This brief records the volume per atom and formation energy calculated for 6 crystals that contain selenium. All values came from revTPSS calculations run in VASP 6.6.1.

| crystal | structure | volume per atom (Å³) | formation energy (eV/atom) |
|---|---|---|---|
| Ge4Se3S | P4/mmm | 21.448 | -0.240 |
| Pb2TeSe | Cm | 31.942 | -0.435 |
| MgSe | wurtzite | 26.565 | -1.323 |
| CuSe | P6_3/mmc | 19.712 | 0.005 |
| LiSbSe2 | Pmmn | 22.788 | -0.695 |
| MgSe | zinc blende | 26.561 | -1.316 |

The highest formation energy in the table belonged to CuSe (0.005 eV/atom), the lowest to MgSe (wurtzite) (-1.323 eV/atom). In general, the formation energy was lower where the volume per atom was larger. Against this, Pb2TeSe had a larger volume per atom than MgSe (zinc blende) (31.942 Å³ and 26.561 Å³), while its formation energy was higher (-0.435 eV/atom and -1.316 eV/atom).